We calculate the densities of states near the Fermi level of 7 crystals of space group Cm that contain nitrogen with LDA, running SIESTA, and collect the results in this table. The calculations do not produce the mean atomic mass. We compute it from the formula.

| crystal | mean atomic mass (u) | DOS within 0.2 eV of the Fermi level (states/eV per atom) |
|---|---|---|
| NbWI2N2 | 93 | 0.4 |
| NbW2CN2 | 83 | 0.3 |
| AlIn4As3N2 | 74 | 0.1 |
| NbWN2Cl2 | 63 | 0.3 |
| Al2Ga2SbN3 | 45 | 0.2 |
| Al2Ga2AsN3 | 39 | 0.1 |
| Al2Ga2PN3 | 33 | 0.0 |

The mean atomic mass and the density of states near the Fermi level tend to rise together: a higher mean atomic mass usually comes with a higher density of states near the Fermi level. AlIn4As3N2 and Al2Ga2SbN3 run against this tendency: AlIn4As3N2 has the higher mean atomic mass (74 u against 45 u), yet its density of states near the Fermi level is lower (0.1 states/eV per atom against 0.2 states/eV per atom). The density of states near the Fermi level rises steadily as one element moves down its group: Al2Ga2PN3 0.0 states/eV per atom, Al2Ga2AsN3 0.1 states/eV per atom, Al2Ga2SbN3 0.2 states/eV per atom.